Table of mean nearest-neighbour distance and density for crystals of space group P4/mmm

Below are 10 crystals of space group P4/mmm with their mean nearest-neighbour distance and density. The values come from calculations with PBEsol, run in Quantum ESPRESSO. The mean atomic mass is fixed by the formula. It is not an output of the calculations.

```json
[
  {"crystal": "KN3", "mean nearest-neighbour distance (Å)": 1.62, "mean atomic mass (u)": 20.28, "density (g/cm³)": 1.976},
  {"crystal": "RbLiMgF4", "mean nearest-neighbour distance (Å)": 2.11, "mean atomic mass (u)": 27.53, "density (g/cm³)": 3.068},
  {"crystal": "Li5HfAs2N", "mean nearest-neighbour distance (Å)": 2.23, "mean atomic mass (u)": 41.89, "density (g/cm³)": 4.758},
  {"crystal": "Na2IF", "mean nearest-neighbour distance (Å)": 2.90, "mean atomic mass (u)": 47.97, "density (g/cm³)": 3.139},
  {"crystal": "KLaSn2O6", "mean nearest-neighbour distance (Å)": 2.18, "mean atomic mass (u)": 51.14, "density (g/cm³)": 6.348},
  {"crystal": "Al2CuPt", "mean nearest-neighbour distance (Å)": 2.60, "mean atomic mass (u)": 78.15, "density (g/cm³)": 9.527},
  {"crystal": "RbLiI2", "mean nearest-neighbour distance (Å)": 3.41, "mean atomic mass (u)": 86.55, "density (g/cm³)": 3.628},
  {"crystal": "AlPt", "mean nearest-neighbour distance (Å)": 2.66, "mean atomic mass (u)": 111.03, "density (g/cm³)": 12.889},
  {"crystal": "TlAuPd2", "mean nearest-neighbour distance (Å)": 2.80, "mean atomic mass (u)": 153.55, "density (g/cm³)": 15.123},
  {"crystal": "NiPt6Si", "mean nearest-neighbour distance (Å)": 2.71, "mean atomic mass (u)": 157.16, "density (g/cm³)": 18.471}
]
```

Of these crystals, RbLiI2 has the largest mean nearest-neighbour distance, at 3.41 Å. KN3 has the smallest mean nearest-neighbour distance, at 1.62 Å. In general, the higher the mean atomic mass, the larger the mean nearest-neighbour distance. Compare AlPt and Na2IF. The mean atomic mass is higher for AlPt (111.03 u) than for Na2IF (47.97 u). The mean nearest-neighbour distance is smaller for AlPt (2.66 Å) than for Na2IF (2.90 Å). NiPt6Si and RbLiI2 likewise do not follow the tendency. With 157.16 u, the mean atomic mass of NiPt6Si is higher than the 86.55 u of RbLiI2. Its mean nearest-neighbour distance of 2.71 Å is nonetheless smaller than 3.41 Å. These calculations do not tell whether each crystal can be made. Some of them exist only on paper.